The following table gives calculated values of Young's modulus, transverse speed of sound, bulk modulus and minimum optical phonon frequency for 8 crystals of space group C2/m. All values were obtained with PET-OMAD-S in UPET 0.3.1.

| crystal | Young's modulus (GPa) | transverse speed of sound (km/s) | bulk modulus (GPa) | min. optical phonon at Γ (cm⁻¹) |
|---|---|---|---|---|
| W3Mo5N8 | 519 | 4.14 | 355.6 | −157.6 |
| TaNb5C2N4 | 362 | 3.86 | 294.2 | −70.2 |
| VWSi4 | 365 | 4.55 | 195.1 | 194.4 |
| TaV4 | 64 | 1.55 | 166.8 | 82.7 |
| Ti4Fe2O | 234 | 3.94 | 165.7 | 79.3 |
| AlNi | 183 | 3.44 | 152.9 | 146.9 |
| Cd2PdPt | 123 | 1.87 | 138.2 | 89.0 |
| MgCuS2 | 73 | 2.75 | 63.4 | 107.8 |

Of the crystals listed, VWSi4 has the highest transverse speed of sound, at 4.55 km/s, and TaV4 the lowest transverse speed of sound, at 1.55 km/s. In general, the Young's modulus increases with the transverse speed of sound, although the correspondence is not strict. VWSi4 departs from this tendency. Its transverse speed of sound is higher than that of W3Mo5N8 (4.55 km/s against 4.14 km/s), yet its Young's modulus is lower (365 GPa against 519 GPa). By the usual convention, imaginary phonon frequencies appear in the table as negative numbers. Any such entry signals that the structure is unstable in this arrangement.